**Results for crystals that contain tungsten: longitudinal speed of sound, elastic constant C44 and Debye temperature**

Here we have 10 crystals that contain tungsten. Their longitudinal speed of sound, elastic constant C44 and Debye temperature were computed with PET-OMat-S, using UPET.

| crystal | structure | longitudinal speed of sound (km/s) | C44 (GPa) | elastic Debye temperature (K) |
|---|---|---|---|---|
| WSnS4 | P-4m2 | 4.116 | 32.1 | 276 |
| Hf3Fe8W | P3m1 | 4.206 | 62.0 | 330 |
| TiRu2W | P4/mmm | 5.683 | 121.0 | 404 |
| Rh2WMo | P4/mmm | 5.809 | 176.7 | 435 |
| WSiGe | I4mm | 5.878 | 142.5 | 483 |
| CrWP2 | P3m1 | 6.373 | 197.8 | 520 |
| ZrWN2 | P-6 | 6.652 | 154.2 | 536 |
| K2WSnO6 | P4/mmm | 6.630 | 76.9 | 548 |
| Hf3VWC5 | R3m | 6.439 | 202.7 | 564 |
| WO3 | ReO3 type | 7.591 | 68.3 | 588 |

The Debye temperature runs from 276 K for WSnS4 up to 588 K for WO3. If you compare crystals two at a time, the one with the higher Debye temperature mostly also has the higher longitudinal speed of sound. The tendency does not hold for Hf3VWC5 compared with ZrWN2. Although the Debye temperature of Hf3VWC5 is higher, at 564 K against 536 K, its longitudinal speed of sound of 6.439 km/s is lower than the 6.652 km/s of ZrWN2.